I ran MACE-MPA-0 calculations in MACE for 8 crystals that contain magnesium, and the table collects their volume per atom and minimum optical phonon frequency.

| crystal | volume per atom (Å³) | min. optical phonon at Γ (cm⁻¹) |
|---|---|---|
| LiMgGa2Ge2 (P3m1) | 18.81 | 74.44 |
| MgZn3O4 (Cm) | 12.34 | 100.24 |
| Mg3CdO4 (P3m1) | 13.25 | 60.77 |
| MgAg2Pb (P6_3/mmc) | 23.27 | −102.72 |
| Mg2ZnCdSe4 (P4mm) | 21.35 | −47.86 |
| Mg2ZnCdS4 (Cm) | 23.12 | 52.37 |
| MgGeSeC (R3m) | 20.26 | 85.98 |
| MgO (R3m) | 12.14 | 101.29 |

Minimum optical phonon frequency ranges from −102.72 cm⁻¹ for MgAg2Pb up to 101.29 cm⁻¹ for MgO. Sorting by volume per atom puts the crystals roughly, but not exactly, in order of falling minimum optical phonon frequency. One exception is MgGeSeC: its volume per atom is larger than that of Mg3CdO4 (20.26 Å³ against 13.25 Å³), yet its minimum optical phonon frequency is higher (85.98 cm⁻¹ against 60.77 cm⁻¹). The volume per atom hardly separates MgAg2Pb (23.27 Å³) from Mg2ZnCdS4 (23.12 Å³). The minimum optical phonon frequency does: −102.72 cm⁻¹ against 52.37 cm⁻¹.

If you see a negative frequency in this table, read it as imaginary. It tells us that the structure is not stable in the form I computed.